## Sulfur-doped crystals that contain oxygen compared by distance to the site's neighbours and gap between filled and empty levels

I run PBEsol calculations in the unnamed plane-wave code for 15 sulfur-doped crystals that contain oxygen, and the table shows the resulting distance to the site's neighbours and gap between filled and empty levels.

\begin{tabular}{lrrrr}
\hline
crystal & crystal structure & defect & mean distance to neighbours (Å) & gap between filled and empty levels (eV) \\
\hline
BaAl2O4 & P6\_322 & S-doped, cell of 42 atoms & 2.24 & 3.8 \\
SrZrO3 & Pnma & S-doped, cell of 40 atoms & 2.41 & 3.2 \\
Sr2TaAlO6 & Fm-3m & S-doped, cell of 40 atoms & 2.23 & 3.1 \\
CaSiO3 & cubic perovskite & S-doped, cell of 40 atoms & 2.09 & 2.6 \\
ZnWO4 & P2/c & S-doped, cell of 24 atoms & 2.23 & 2.5 \\
Ba2SnO4 & I4/mmm & S-doped, cell of 35 atoms & 2.40 & 2.4 \\
Ga4GeO8 & C2/m & S-doped, cell of 39 atoms & 2.29 & 2.1 \\
Mg2GeO4 & spinel & S-doped, cell of 56 atoms & 2.10 & 2.1 \\
Sr2SnO4 & Cmce & S-doped, cell of 28 atoms & 2.46 & 2.1 \\
ScVO4 & I4\_1/amd & S-doped, cell of 36 atoms & 2.04 & 1.9 \\
BaTiO3 & Amm2 & S-doped, cell of 40 atoms & 2.31 & 1.9 \\
Sr3Al2O6 & I4/mmm & S-doped, cell of 44 atoms & 2.21 & 1.5 \\
Ca2PtO4 & Pbam & S-doped, cell of 28 atoms & 2.26 & 0.8 \\
AlAgO2 & Pna2\_1 & S-doped, cell of 32 atoms & 2.25 & 0.4 \\
Ac2BrClO2 & P4mm & S-doped, cell of 24 atoms & 3.59 & 0.1 \\
\hline
\end{tabular}

I see no clear relation between the distance to the site's neighbours and the gap between filled and empty levels in this table. Of all the crystals here, S-doped Ac2BrClO2 comes out with the largest distance to the site's neighbours (3.59 Å), while S-doped ScVO4 has the smallest (2.04 Å). Compare S-doped Sr2TaAlO6 and S-doped Sr3Al2O6. Their distance to the site's neighbours is nearly equal, 2.23 Å against 2.21 Å, yet the gap between filled and empty levels is 3.1 eV for the one and 1.5 eV for the other.